# Calculated volume per atom and bulk modulus of crystals of space group P6_3mc that contain phosphorus

The volume per atom and bulk modulus given below for 6 crystals of space group P6_3mc that contain phosphorus were obtained from PET-OMat-S calculations performed with UPET 0.3.1.

```
crystal,volume per atom (Å³),bulk modulus (GPa)
HfTiSbP,19.45,115.42
Al4AsP3,21.49,78.47
AlGaInP3,22.66,70.21
Al4As3P,22.82,69.07
Ga2InP3,22.71,67.19
Ga4SbP3,22.94,63.57
```

In most cases, a crystal whose volume per atom is larger has a bulk modulus that is lower. A comparison of Al4As3P and Ga2InP3 runs against this tendency. Al4As3P has the larger volume per atom of the two (22.82 Å³ against 22.71 Å³), while its bulk modulus (69.07 GPa) is higher than that of Ga2InP3 (67.19 GPa). The 3 crystals that contain gallium have a mean bulk modulus of 66.99 GPa, compared with 87.65 GPa for the remainder.